## Cobalt-doped crystals: distance to the site's neighbours, substitution energy and change in volume per atom

This table collects distance to the site's neighbours, substitution energy and change in volume per atom for 9 cobalt-doped crystals, each calculated with PBEsol in the unnamed plane-wave code.

```
crystal	crystal structure	defect	mean distance to neighbours (Å)	substitution energy (eV)	change in volume (%)
Mn2Al	I4/mmm	Co-doped, cell of 27 atoms	2.4219	0.27	-0.13
TiFe2BiO6	R3	Co-doped, cell of 40 atoms	2.1183	0.56	-0.28
CuInS2	P-4m2	Co-doped, cell of 32 atoms	2.2158	0.98	-0.14
VIr3	Cu3Au type	Co-doped, cell of 32 atoms	2.6434	0.44	-0.83
TiRu	CsCl type	Co-doped, cell of 32 atoms	2.6210	0.81	-0.62
Ir3Mo	P6_3/mmc	Co-doped, cell of 24 atoms	2.6863	0.41	-1.00
TiPt3	Cu3Au type	Co-doped, cell of 32 atoms	2.6988	0.45	-1.00
HgTe	zinc blende	Co-doped, cell of 32 atoms	2.5148	1.06	-2.41
Si	Cmcm	Co-doped, cell of 60 atoms	2.2216	1.91	-0.77
```

Crystals with a larger change in volume per atom mostly have a smaller distance to the site's neighbours. Compare Co-doped Mn2Al with Co-doped TiFe2BiO6. Co-doped Mn2Al has the larger change in volume per atom, -0.13 % against -0.28 %, and still its distance to the site's neighbours of 2.4219 Å is larger than the 2.1183 Å of Co-doped TiFe2BiO6. At the top of the range in distance to the site's neighbours stands Co-doped TiPt3 with 2.6988 Å. At the bottom stands Co-doped TiFe2BiO6 with 2.1183 Å.

All defects are neutral. Their energies refer to atoms exchanged with the pure elements.